### Formation energy and density of states near the Fermi level for a set of crystals of space group Pmmn

The table lists the formation energy and density of states near the Fermi level of 6 crystals of space group Pmmn, calculated with PBE+D3(BJ) in GPAW 26.7.0. The mean atomic mass in the table is determined by the composition alone and is not an output of the calculations.

| crystal | mean atomic mass (u) | formation energy (eV/atom) | DOS within 0.2 eV of the Fermi level (states/eV per atom) |
|---|---|---|---|
| CuS | 47.80 | −0.01 | 0.56 |
| TiPBr | 52.91 | −1.02 | 0.21 |
| VBrO | 48.95 | −1.67 | 0.78 |
| VClO | 34.13 | −1.79 | 0.75 |
| TiBrO | 47.92 | −2.23 | 0.53 |
| TiClO | 33.11 | −2.37 | 0.50 |

Among the listed crystals, the density of states near the Fermi level is highest for VBrO (0.78 states/eV per atom) and lowest for TiPBr (0.21 states/eV per atom). The formation energy and the density of states near the Fermi level show no systematic relation here. Averaged over the 3 crystals that contain titanium, the density of states near the Fermi level is 0.41 states/eV per atom, while the other crystals give a mean of 0.70 states/eV per atom.